The table below lists the defect formation energy, outward shift of the neighbours, maximum gap near the Fermi level and maximum atomic spin moment of 10 zinc vacancies in crystals that contain oxygen, all of which I calculated with PBEsol in VASP.

```
crystal,crystal structure,defect,defect formation energy (eV),mean outward shift of neighbours (Å),max. gap near the Fermi level (eV),max. spin moment of an atom (μB)
CaMgZnO3,P3m1,"Zn vacancy, cell of 23 atoms",5.574,0.27,2.1,0.37
MgZnO2,P3m1,"Zn vacancy (site 1 of 3), cell of 35 atoms",5.717,0.25,1.4,0.33
MgZnCd2O4,Amm2,"Zn vacancy, cell of 31 atoms",5.856,0.35,0.5,0.32
MgZn3O4,Amm2,"Zn vacancy (site 2 of 2), cell of 31 atoms",5.657,0.21,1.3,0.30
LiNbZnO4,P4_122,"Zn vacancy, cell of 27 atoms",6.381,0.10,3.3,0.25
MgZn4O5,Cm,"Zn vacancy (site 1 of 4), cell of 29 atoms",5.670,0.20,1.3,0.23
Na2Zn2O3,P2_1/c,"Zn vacancy, cell of 27 atoms",4.771,0.29,1.4,0.23
MgZnSn2O6,R3,"Zn vacancy, cell of 39 atoms",6.406,0.15,2.1,0.20
MgZnGe2O6,R3,"Zn vacancy, cell of 39 atoms",6.038,0.08,3.1,0.20
ZnSnO3,R32,"Zn vacancy, cell of 39 atoms",5.820,0.13,1.2,0.20
```

When I compared the maximum atomic spin moment with the outward shift of the neighbours, a larger maximum atomic spin moment was most of the time linked to a larger outward shift of the neighbours. For the Zn vacancy in MgZn3O4 and the Zn vacancy in Na2Zn2O3, the relation is reversed. The maximum atomic spin moment of the Zn vacancy in MgZn3O4 is larger (0.30 μB against 0.23 μB), but its outward shift of the neighbours is smaller (0.21 Å against 0.29 Å).

The defects are neutral, and their energies are for atoms exchanged with the pure elements.